The Poisson's ratio and formation energy of crystals that contain selenium from calculation

The table lists the Poisson's ratio and formation energy of 18 crystals that contain selenium. All values were calculated with PBE+D3(BJ) in Quantum ESPRESSO 7.5.

\begin{tabular}{lrrr}
\hline
crystal & structure & Poisson's ratio & formation energy (eV/atom) \\
\hline
Zn3SeS2 & C222 & 0.292 & -0.650 \\
InSe & P6\_3/mmc & 0.276 & -0.476 \\
Cs2HgSe & Heusler & 0.274 & -0.801 \\
In2SeS & R3m & 0.270 & -0.534 \\
GeSeS & P3m1 & 0.267 & -0.236 \\
SnSe2 & CdI2 type & 0.267 & -0.366 \\
InSe & P-6m2 & 0.264 & -0.478 \\
In2TeSe & R3m & 0.259 & -0.358 \\
Sn3Se4S2 & R3 & 0.254 & -0.415 \\
Al2SeS & P-6m2 & 0.251 & -0.782 \\
SnSeS & P3m1 & 0.249 & -0.441 \\
AlGaSeS & P3m1 & 0.248 & -0.707 \\
GaInSe2 & R3m & 0.242 & -0.494 \\
Sb2Se3 & R-3m & 0.236 & -0.267 \\
Al2TeSe & R3m & 0.236 & -0.439 \\
TeSe11 & C2 & 0.230 & 0.003 \\
P2Se3 & R-3m & 0.215 & 0.020 \\
Al2Se2BrCl & Pmm2 & 0.185 & -1.080 \\
\hline
\end{tabular}

The Poisson's ratios and the formation energies of these crystals appear unrelated. The mean Poisson's ratio is 0.230 for the 4 crystals that contain aluminium. For the rest it is 0.257.